Calculated effective electron mass, effective hole mass and band gap for 12 crystals of four elements. Method PBE, program CP2K 2026.2.

| crystal | structure | electron mass (mₑ) | hole mass (mₑ) | band gap (eV) |
|---|---|---|---|---|
| Li2TaOF5 | P3_1 | 7.675 | 3.37 | 4.72 |
| ZrSnTeS3 | P2_1 | 1.021 | 3.34 | 1.20 |
| HfSiGe2O8 | Pmmm | 0.278 | 1.90 | 1.26 |
| Cd2SeSO8 | C2/m | 0.441 | 1.79 | 1.78 |
| Sr2HfTiO6 | P4/m | 0.693 | 1.24 | 2.36 |
| LiYSO | P3m1 | 0.798 | 0.86 | 2.19 |
| AlGa2BN4 | Pm | 0.297 | 0.58 | 2.75 |
| YSc3InN5 | Cm | 0.390 | 0.53 | 0.76 |
| Hf2TiPb3O9 | P4/mmm | 0.778 | 0.45 | 1.65 |
| AlGa4P4N | Cm | 0.106 | 0.38 | 0.44 |
| Zn3CdTeSe3 | Pmm2 | 0.070 | 0.17 | 0.68 |
| Hg4GeSnSe8 | C2 | 0.059 | 0.15 | 0.35 |

Crystals with a larger effective electron mass mostly have a larger effective hole mass as well. Hf2TiPb3O9 and HfSiGe2O8 go against the trend. Effective electron mass: 0.778 mₑ and 0.278 mₑ. Effective hole mass: 0.45 mₑ and 1.90 mₑ, so the effective hole mass of Hf2TiPb3O9 is smaller.

Measured band gaps are usually larger than those from PBE.